## Values of volume per atom, density, lattice parameter c and band gap in a set of crystals of space group P3m1 that contain antimony

We calculated the volume per atom, density, lattice parameter c and band gap of 6 crystals of space group P3m1 that contain antimony with MS2, using VASP, and list them in the following table.

```
crystal     volume per atom (Å³)  density (g/cm³)   c (Å)  band gap (eV)
AlGaSbAs                    25.6              4.8   6.871           0.69
Al2GaSb2As                  26.8              4.6  10.408           0.83
Al2InSb2As                  28.8              4.7  10.682           0.23
GaBSbAs                     19.3              5.9   8.281           0.00
K5NaSb2                     40.9              2.3  10.433           0.66
Al2BSb2As                   23.4              4.5  10.067           0.42
```

Across the table, a larger volume per atom and a larger lattice parameter c generally occur together. Exceptions exist. One is AlGaSbAs, whose volume per atom of 25.6 Å³ is larger than the 19.3 Å³ of GaBSbAs, while its lattice parameter c of 6.871 Å is smaller than the 8.281 Å of GaBSbAs. The mean lattice parameter c is 8.520 Å among the 3 crystals that contain gallium and 10.394 Å among the rest. Values of lattice parameter c range from 6.871 Å for AlGaSbAs to 10.682 Å for Al2InSb2As.